Crystals that contain bismuth: calculated net spin moment per atom and volume per atom

For this numerical experiment the net spin moment per atom and volume per atom of 11 crystals that contain bismuth were calculated with PBEsol, using VASP 6.6.1, and the results are collected in the following table. The mean atomic mass listed for each crystal follows from its formula alone and does not come from the calculations.

| crystal | structure | mean atomic mass (u) | net moment per atom (μB) | volume per atom (Å³) |
|---|---|---|---|---|
| Mn3Cu3BiSb2 | P3m1 | 89.77 | 1.437 | 18.36 |
| BaCaMn2Bi4 | P4mm | 140.40 | 0.959 | 28.41 |
| VMnBiAs | P3m1 | 97.45 | 0.955 | 18.04 |
| GdBi2ClO4 | P4/mmm | 84.33 | 0.875 | 16.59 |
| MnFeBiSbO6 | R3 | 53.75 | 0.700 | 11.76 |
| ScMnFeBiO6 | R3 | 46.07 | 0.700 | 10.95 |
| LaScFeBiO6 | R3 | 54.47 | 0.500 | 12.78 |
| LaV2BiO6 | R32 | 54.58 | 0.386 | 11.65 |
| Ca2HfMnBi4 | P-4m2 | 143.69 | 0.359 | 26.89 |
| TiRuBi2O6 | P4/mmm | 66.29 | 0.047 | 12.02 |
| CrBiO3 | R3c | 61.79 | 0.000 | 11.57 |

Within the table, BaCaMn2Bi4 has the largest volume per atom, at 28.41 Å³, while ScMnFeBiO6 has the smallest, at 10.95 Å³. A general tendency emerges from the data, in that a higher mean atomic mass is usually found in crystals with a larger volume per atom. An exception to the trend appears when MnFeBiSbO6 is compared with CrBiO3. The volume per atom of MnFeBiSbO6, 11.76 Å³, is larger than that of CrBiO3, 11.57 Å³, and still its mean atomic mass is lower, 53.75 u against 61.79 u.